Take 16 crystals of space group I4mm. Their density and volume per atom, as listed below, were obtained from MACE-MPA-0 calculations in MACE 0.3.16. The mean atomic mass is the exception among the columns. It follows from the formula alone.

| crystal | density (g/cm³) | volume per atom (Å³) | mean atomic mass (u) |
|---|---|---|---|
| Sr3HfTiO7 | 5.87 | 14.173 | 50.10 |
| TaVO5 | 4.21 | 17.571 | 44.56 |
| Sr4BiSb4P3 | 5.02 | 31.427 | 94.95 |
| Ba4BiSb | 5.46 | 44.613 | 146.68 |
| TaNb2CN2 | 10.10 | 11.143 | 67.80 |
| Sr3ZrMoO7 | 5.22 | 14.911 | 46.84 |
| ScBiTeO2 | 7.40 | 18.568 | 82.71 |
| Ba2Zr3NbPb2O12 | 6.89 | 15.030 | 62.38 |
| ZrHfCu | 9.59 | 19.230 | 111.09 |
| TiNiCu | 7.18 | 13.120 | 56.70 |
| Sr3TiMoO7 | 5.21 | 13.769 | 43.22 |
| Ba3Ti4PbO12 | 6.15 | 13.535 | 50.13 |
| Ca3ZrHfO7 | 4.82 | 14.398 | 41.83 |
| SrPd2SbAs | 7.41 | 22.268 | 99.43 |
| ScBiSeO2 | 7.04 | 17.213 | 72.98 |
| ScBiSO2 | 6.64 | 15.897 | 63.60 |

Now compare the mean atomic mass with the volume per atom. Crystals whose mean atomic mass is higher mostly have a larger volume per atom too. This is a tendency, not a strict rule. Not every pair follows this. For TaNb2CN2, the mean atomic mass is 67.80 u, above the 44.56 u of TaVO5. But the volume per atom of TaNb2CN2 is 11.143 Å³, which is smaller than the 17.571 Å³ of TaVO5. Group the crystals. The 3 that contain antimony have a mean volume per atom of 32.769 Å³. The remaining ones have a mean of 15.274 Å³.